For 11 chlorine-doped crystals, distance to the site's neighbours and substitution energy were calculated with r2SCAN, using VASP.

<table>
<tr><th>crystal</th><th>crystal structure</th><th>defect</th><th>mean distance to neighbours (Å)</th><th>substitution energy (eV)</th></tr>
<tr><td>AlF3</td><td>R-3c</td><td>Cl-doped, cell of 32 atoms</td><td>2.18</td><td>4.1</td></tr>
<tr><td>BP</td><td>wurtzite</td><td>Cl-doped, cell of 72 atoms</td><td>2.26</td><td>5.0</td></tr>
<tr><td>CaCrF4</td><td>I4/mcm</td><td>Cl-doped, cell of 24 atoms</td><td>2.28</td><td>2.9</td></tr>
<tr><td>KB6</td><td>Pm-3m</td><td>Cl-doped, cell of 28 atoms</td><td>2.30</td><td>0.9</td></tr>
<tr><td>Ta2NbN3</td><td>Amm2</td><td>Cl-doped, cell of 30 atoms</td><td>2.36</td><td>5.6</td></tr>
<tr><td>Zn3Al2S6</td><td>R3</td><td>Cl-doped, cell of 33 atoms</td><td>2.41</td><td>1.8</td></tr>
<tr><td>MoS2</td><td>–</td><td>Cl-doped, sheet, cell of 36 atoms</td><td>2.50</td><td>1.2</td></tr>
<tr><td>Zn2SeS</td><td>R3m</td><td>Cl-doped, cell of 32 atoms</td><td>2.57</td><td>1.8</td></tr>
<tr><td>TaSeS</td><td>–</td><td>Cl-doped, sheet, cell of 36 atoms</td><td>2.62</td><td>−0.8</td></tr>
<tr><td>CuAgS</td><td>Pnma</td><td>Cl-doped, cell of 24 atoms</td><td>2.75</td><td>0.5</td></tr>
<tr><td>Cd3TeSeS</td><td>P3m1</td><td>Cl-doped, cell of 36 atoms</td><td>2.86</td><td>0.6</td></tr>
</table>

Crystals with a larger distance to the site's neighbours mostly have a lower substitution energy. Compare Cl-doped Zn2SeS and Cl-doped KB6: the distance to the site's neighbours is larger for Cl-doped Zn2SeS (2.57 Å, against 2.30 Å), but the substitution energy is higher (1.8 eV, against 0.9 eV).

Mean distance to the site's neighbours: 2.62 Å for the 6 crystals that contain sulfur, 2.28 Å for the rest. The distance to the site's neighbours is largest for Cl-doped Cd3TeSeS, at 2.86 Å, and smallest for Cl-doped AlF3, at 2.18 Å.

Defect energies are for neutral defects, with atoms exchanged with the pure elements.